**Table of elastic constant C11 and volume per atom for crystals of two elements**

We calculated the elastic constant C11 and volume per atom of 7 crystals of two elements. The method was r2SCAN, and the program was VASP. The results are in the table.

| crystal | C11 (GPa) | volume per atom (Å³) |
|---|---|---|
| La3Pb (Cu3Au type) | 62.84 | 32.8 |
| BaPb2 (CdI2 type) | 63.72 | 38.0 |
| CaSi2 (P4_132) | 83.65 | 21.4 |
| NbCd3 (Cu3Au type) | 155.17 | 19.6 |
| Gd2O3 (P-4m2) | 190.66 | 16.3 |
| OsSi (P2_13) | 264.62 | 13.5 |
| LaB6 (Pm-3m) | 492.80 | 10.2 |

Of all the crystals, LaB6 reached the highest elastic constant C11: 492.80 GPa. La3Pb had the lowest elastic constant C11: 62.84 GPa. A larger volume per atom generally went with a lower elastic constant C11. This was a tendency, not a strict rule. The tendency failed for BaPb2 and La3Pb. BaPb2 had a larger volume per atom (38.0 Å³ against 32.8 Å³). But its elastic constant C11 of 63.72 GPa was higher than the 62.84 GPa of La3Pb.